## Computed elastic constant C13 and density for crystals that contain niobium

Here I report calculated elastic constant C13 and density for 16 crystals that contain niobium. All values come from PET-OMAD-S calculations carried out in UPET.

| crystal | C13 (GPa) | density (g/cm³) |
|---|---|---|
| NaNbO3 (R3c) | 64.01 | 4.5 |
| NaNbO2 (P6_3/mmc) | 66.01 | 5.6 |
| NbAl (I4_1/amd) | 71.23 | 6.0 |
| Hf3Nb2Al3 (P6_3/mcm) | 77.01 | 9.0 |
| NbGaGeC (R3m) | 104.87 | 6.1 |
| NbInC2 (P6_3mc) | 106.24 | 6.4 |
| TiNb2Al (P4/mmm) | 106.95 | 6.4 |
| Nb2Ge3C5 (R3m) | 111.01 | 6.0 |
| NbCu (P4/mmm) | 120.02 | 9.0 |
| Ta3NbC4 (I4/mmm) | 131.25 | 12.9 |
| TaNb2VC4 (I-4m2) | 137.44 | 9.2 |
| TaNbN2 (P321) | 151.63 | 11.1 |
| NbC (WC type) | 156.37 | 7.7 |
| NbPd3 (I4/mmm) | 163.63 | 11.4 |
| ZrHfNb2N4 (P-6m2) | 165.37 | 9.7 |
| TaNb2Ru3 (P4/mmm) | 207.71 | 12.0 |

In general, the density is higher where the elastic constant C13 is higher, although the trend is not strict. An exception: Nb2Ge3C5 has a higher elastic constant C13 than Hf3Nb2Al3 (111.01 GPa against 77.01 GPa), yet its density of 6.0 g/cm³ is lower than the 9.0 g/cm³ of Hf3Nb2Al3. The 4 crystals that contain tantalum have a mean density of 11.3 g/cm³, against 7.3 g/cm³ for the rest. At the upper end of the density values lies Ta3NbC4 with 12.9 g/cm³. At the lower end lies NaNbO3 with 4.5 g/cm³.